Here we look at 8 point defects in crystals that contain niobium. For each one, the maximum shift of a host atom and outward shift of the neighbours were computed with LDA, using Quantum ESPRESSO, and the results are collected in the table.

```
crystal    crystal structure                                      defect  max. shift of a host atom (Å)  mean outward shift of neighbours (Å)
BaNbO3              P6_3/mmc  Ba vacancy (site 1 of 2), cell of 29 atoms                          0.160                                  0.04
Hf3Nb2Ga3           P6_3/mcm                Nb vacancy, cell of 31 atoms                          0.069                                 −0.06
NaLiNb2O6                 R3                Li vacancy, cell of 39 atoms                          0.149                                  0.11
NbSe2                      –         Nb vacancy, sheet, cell of 35 atoms                          0.107                                  0.01
Nb2W2Mo               I4/mmm          W-on-Mo antisite, cell of 25 atoms                          0.006                                  0.01
Ti3NbSi4                Pmmm  Si vacancy (site 2 of 2), cell of 31 atoms                          0.077                                 −0.03
NbAlPb2O6             P4/mmm  O vacancy (next to 2 Nb), cell of 39 atoms                          0.092                                  0.03
ZrNbO4                 P-4m2         Nb-on-Zr antisite, cell of 24 atoms                          0.101                                 −0.03
```

Sort the rows by outward shift of the neighbours and the maximum shift of a host atom mostly climbs along with it, so a larger outward shift of the neighbours usually means a larger maximum shift of a host atom. Not every pair follows this rule. The W-on-Mo antisite in Nb2W2Mo has a larger outward shift of the neighbours than the Si vacancy in Ti3NbSi4 (0.01 Å against −0.03 Å), yet its maximum shift of a host atom is smaller: 0.006 Å against 0.077 Å.